**Table of minimum optical phonon frequency, band gap, elastic constant C12 and shear modulus for crystals of space group R3m**

The minimum optical phonon frequency, band gap, elastic constant C12 and shear modulus given here for 17 crystals of space group R3m are calculated values (PBEsol, the unnamed code).

```
crystal      min. optical phonon at Γ (cm⁻¹)  band gap (eV)  C12 (GPa)  shear modulus (GPa)
Al2CS                                  143.4          0.767      66.57                   60
AlGa2In2Sb5                             26.4          0.000      32.01                   24
HfGeN2                                 129.5          0.365     131.72                   48
AlGa4As5                                42.9          0.591      41.77                   42
HfVMoC2                                115.8          0.000     111.32                  141
Hg2TeSe                                 19.0          0.000      36.09                   14
Hg5Te2Se3                               15.3          0.000      37.09                   14
Al2TeC                                 107.9          0.000      34.57                   33
Al4GaAsP4                               55.8          1.268      53.05                   46
Al3Ga2AsP4                              54.8          1.270      51.72                   47
Mg2Zn2CdS5                              37.8          1.708      51.36                   22
WSiC2                                  133.2          0.000     139.49                  115
Si3GeSnC3                               61.4          0.000      69.15                   57
Zn5Te4Se                                30.3          0.680      35.72                   25
Zn5Hg2Te6S                              16.5          0.000      34.22                   20
Ge11Pb3                                 21.6          0.000      32.55                   28
Si3Ge4Pb                                31.0          0.000      43.16                   32
```

Of the crystals in the table, WSiC2 has the highest elastic constant C12 (139.49 GPa) and AlGa2In2Sb5 the lowest elastic constant C12 (32.01 GPa). With some exceptions, the crystals with a higher shear modulus are also those with a higher elastic constant C12. Although the shear modulus of Al2TeC (33 GPa) is higher than that of Mg2Zn2CdS5 (22 GPa), the elastic constant C12 of Al2TeC (34.57 GPa) is lower than that of Mg2Zn2CdS5 (51.36 GPa). The 5 crystals that contain carbon have a mean elastic constant C12 of 84.22 GPa, compared with 48.37 GPa for the others.